CP2K was used to calculate gap between filled and empty levels and maximum atomic spin moment at the PBE+D3 level for 9 point defects in crystals that contain germanium, and the table reports the values obtained. Structures used in these calculations had been relaxed with PBE.

| crystal | crystal structure | defect | gap between filled and empty levels (eV) | max. spin moment of an atom (μB) |
|---|---|---|---|---|
| Zn2GeSnO6 | R3 | Zn-on-Ge antisite, cell of 40 atoms | 0.000 | 0.19 |
| Si2GeO6 | C2 | 25% Al | 0.000 | 0.28 |
| GeSnO4 | Pnc2 | Sn vacancy, cell of 23 atoms | 0.000 | 0.60 |
| Si5GeN8 | I-4 | Si vacancy (site 2 of 2), cell of 27 atoms | 0.000 | 0.70 |
| Si3Ge3N8 | P-6 | 6.25% C | 0.781 | 0.76 |
| Si2GeN4 | Cc | Si vacancy (site 1 of 2), cell of 27 atoms | 0.059 | 0.77 |
| Ge2SiN4 | I-42d | C-doped, cell of 28 atoms | 1.109 | 0.78 |
| Si3GeO8 | C2 | Si vacancy (site 2 of 2), cell of 23 atoms | 0.928 | 0.98 |
| SiGe2PbO8 | C2 | 12.5% N | 1.420 | 0.99 |

The data show a tendency for a larger maximum atomic spin moment to go with a larger gap between filled and empty levels. The tendency does not hold for the Si vacancy in Si2GeN4 compared with Si3Ge3N8 with 6.25% C. Although the maximum atomic spin moment of the Si vacancy in Si2GeN4 is larger (0.77 μB against 0.76 μB), its gap between filled and empty levels, 0.059 eV, is smaller than the 0.781 eV of Si3Ge3N8 with 6.25% C. The maximum atomic spin moment is almost equal for Si3Ge3N8 with 6.25% C (0.76 μB) and the Si vacancy in Si2GeN4 (0.77 μB). The gap between filled and empty levels, however, differs clearly: 0.781 eV against 0.059 eV.